The effective electron mass and band gap of 7 crystals that contain aluminium were calculated with PW91 by means of VASP. The values are reported in the table below. Prior to these calculations, the structures had been relaxed with PBEsol. No calculation enters the mean atomic mass, which is fixed by the formula of each crystal.

```
crystal             mean atomic mass (u)  electron mass (mₑ)  band gap (eV)
AlGaIn6N8 (Cm)                        56               0.111           0.53
Al3In4As7 (C2)                        76               0.046           0.59
ScAlIn4N6 (P3m1)                      51               0.132           0.75
ScAlAsN (P3m1)                        40               0.896           0.86
Zn2AlCuS4 (I-42m)                     44               0.196           1.80
AlAgGe2O6 (R-3)                       38               0.366           1.97
La2LuAlO6 (P4/mmm)                    58               0.731           2.20
```

The band gap and the effective electron mass are broadly related in the same sense, a larger band gap usually going with a larger effective electron mass. An exception is provided by AlAgGe2O6 and ScAlAsN. The band gap is larger for AlAgGe2O6, at 1.97 eV compared with 0.86 eV, yet the effective electron mass of AlAgGe2O6 is smaller, at 0.366 mₑ compared with 0.896 mₑ. The values of the effective electron mass extend from 0.046 mₑ, obtained for Al3In4As7, up to 0.896 mₑ, obtained for ScAlAsN.